**Calculated formation energy, density and mean nearest-neighbour distance of crystals that contain lead**

This report covers 14 crystals that contain lead. Their formation energy, density and mean nearest-neighbour distance were obtained from PET-MAD-S 1.6 calculations carried out in UPET and are given in the following table. The column for mean atomic mass requires no calculation, since it is determined by the formula.

\begin{tabular}{lrrrrr}
\hline
crystal & structure & formation energy (eV/atom) & mean atomic mass (u) & density (g/cm³) & mean nearest-neighbour distance (Å) \\
\hline
Si4GePb & P3m1 & 0.21 & 65.36 & 4.578 & 2.4078 \\
PbSeS & Ima2 & -0.40 & 106.08 & 6.860 & 2.5360 \\
WPb3S6 & Fm-3m & -0.22 & 99.78 & 6.399 & 2.6332 \\
CdPbS2 & R3m & -0.64 & 95.93 & 5.363 & 2.6356 \\
HgPb2S3 & P-3m1 & -0.49 & 118.53 & 7.929 & 2.9008 \\
Cd2Pb2TeSe2S & P4/mmm & -0.54 & 119.60 & 7.319 & 2.9061 \\
HgPb2SeS2 & P3m1 & -0.49 & 126.35 & 8.163 & 2.9113 \\
AuPdPb8 & C222 & -0.11 & 196.10 & 11.289 & 2.9153 \\
Sn2PbS3 & P-3m1 & -0.52 & 90.13 & 5.879 & 2.9277 \\
SnPbTeS & Pmmn & -0.46 & 121.39 & 6.769 & 2.9776 \\
Pb3SeS2 & I4/mmm & -0.69 & 127.45 & 7.644 & 2.9820 \\
Pb8Te4SeS3 & I4/mmm & -0.54 & 146.45 & 7.728 & 3.1267 \\
RbPbIBrCl & Pmmm & -1.49 & 106.98 & 4.191 & 3.1666 \\
TlPbI3 & Cmcm & -0.92 & 158.46 & 6.233 & 3.2807 \\
\hline
\end{tabular}

The highest formation energy in the table belongs to Si4GePb (0.21 eV/atom), the lowest to RbPbIBrCl (−1.49 eV/atom). Crystals with a larger mean nearest-neighbour distance tend to have a lower formation energy, although the relation is not strict. This does not hold for SnPbTeS and CdPbS2. The mean nearest-neighbour distance is 2.9776 Å for SnPbTeS and 2.6356 Å for CdPbS2, while the formation energy is −0.46 eV/atom and −0.64 eV/atom, so the formation energy of SnPbTeS is higher. Another exception concerns AuPdPb8 and HgPb2S3. With a mean nearest-neighbour distance of 2.9153 Å, AuPdPb8 exceeds HgPb2S3 (2.9008 Å) in this respect, but its formation energy (−0.11 eV/atom) is higher than that of HgPb2S3 (−0.49 eV/atom).